Debye temperature, Young's modulus and formation energy across crystals of space group P-3m1 that contain fluorine

Each row holds one of 8 crystals of space group P-3m1 that contain fluorine, with its Debye temperature, Young's modulus and formation energy as calculated by PET-MAD-S 1.6 in UPET.

```
crystal     elastic Debye temperature (K)  Young's modulus (GPa)  formation energy (eV/atom)
Rb4TiPtF12                         244.88                   41.4                      -2.992
CsRbZrF6                           223.58                   34.6                      -3.709
Al2InF9                            567.15                  148.6                      -3.497
AlIn2F9                            460.05                  119.2                      -3.146
K3Mg2CdF9                          447.59                   96.6                      -3.305
Ca2MgF6                            476.83                   94.6                      -4.052
RbKZrF6                            272.50                   41.1                      -3.698
Ca2NF                              417.02                   77.7                      -2.177
```

The table's highest Young's modulus belongs to Al2InF9 (148.6 GPa), its lowest to CsRbZrF6 (34.6 GPa). The Debye temperature and the Young's modulus tend to rise together: a higher Debye temperature usually comes with a higher Young's modulus. Ca2MgF6 breaks the pattern relative to AlIn2F9. Its Debye temperature is higher (476.83 K against 460.05 K), while its Young's modulus is lower (94.6 GPa against 119.2 GPa). The mean Young's modulus is 39.0 GPa among the 3 crystals that contain rubidium and 107.3 GPa among the others.